For 6 crystals that contain iridium, the electron–phonon coupling constant, phonon-limited resistivity at 300 K and maximum zone-centre phonon frequency without LO shift are given in the following table. The values were obtained from calculations with PBEsol in the unnamed plane-wave code. No calculation is needed for the mean atomic mass, since it follows from the formula of each crystal.

\begin{tabular}{lrrrr}
\hline
crystal & mean atomic mass (u) & electron–phonon coupling λ & resistivity from phonons at 300 K (μΩ cm) & max. phonon at Γ, no LO shift (cm⁻¹) \\
\hline
Ir2Sb (antifluorite) & 168.7 & 0.19 & 5 & 228.45 \\
AgIrRuMo (P3m1) & 124.3 & 0.50 & 15 & 262.40 \\
TiIr3 (Cu3Au type) & 156.1 & 0.39 & 12 & 217.21 \\
YIr2 (cubic Laves) & 157.8 & 0.31 & 73 & 225.13 \\
TiAlIr (I4mm) & 89.0 & 0.47 & 46 & 372.90 \\
Ti2Al2Cu2PtIr (P-4m2) & 83.0 & 0.65 & 86 & 340.57 \\
\hline
\end{tabular}

When the crystals are compared in pairs, the one with the higher mean atomic mass usually has the lower phonon-limited resistivity at 300 K. Not all crystals follow the trend, as YIr2 and AgIrRuMo show. The mean atomic mass is higher for YIr2 (157.8 u versus 124.3 u), but the phonon-limited resistivity at 300 K of YIr2, 73 μΩ cm, is higher than that of AgIrRuMo, 15 μΩ cm. For Ti2Al2Cu2PtIr, the phonon-limited resistivity at 300 K is highest in the table, at 86 μΩ cm. For Ir2Sb, it is lowest, at 5 μΩ cm. TiIr3 and YIr2 have nearly the same mean atomic mass, 156.1 u and 157.8 u, but clearly different values of phonon-limited resistivity at 300 K: 12 μΩ cm for TiIr3 and 73 μΩ cm for YIr2.